Poisson's ratio and volume per atom in a set of crystals of space group Pm

For this report, the Poisson's ratio and volume per atom of 9 crystals of space group Pm were calculated with PBEsol using the unnamed plane-wave code, and the results are collected in the following table.

| crystal | Poisson's ratio | volume per atom (Å³) |
|---|---|---|
| Si3CN4 | 0.223 | 10.6 |
| SiGeSn4N8 | 0.350 | 14.7 |
| Zr2TiPtSi4 | 0.361 | 15.8 |
| AlGa5As3N3 | 0.292 | 16.2 |
| Bi4IBr3O4 | 0.269 | 22.3 |
| MgZnCd2S4 | 0.357 | 22.7 |
| Ga6Sb2AsP3 | 0.245 | 23.1 |
| Ge2TeSe | 0.225 | 24.3 |
| Al4Ga2Sb3As3 | 0.263 | 25.8 |

The volume per atom does not follow the Poisson's ratio in any obvious pattern across this set of crystals. A mean volume per atom of 13.7 Å³ is found for the 3 crystals that contain silicon, against 22.4 Å³ for all the others. Zr2TiPtSi4 and MgZnCd2S4 have nearly the same Poisson's ratio (0.361 and 0.357), but their volume per atom differs clearly, being 15.8 Å³ for Zr2TiPtSi4 and 22.7 Å³ for MgZnCd2S4. It should be kept in mind that calculations of this kind do not show whether all of these crystals can actually be made, and some of them exist only on paper.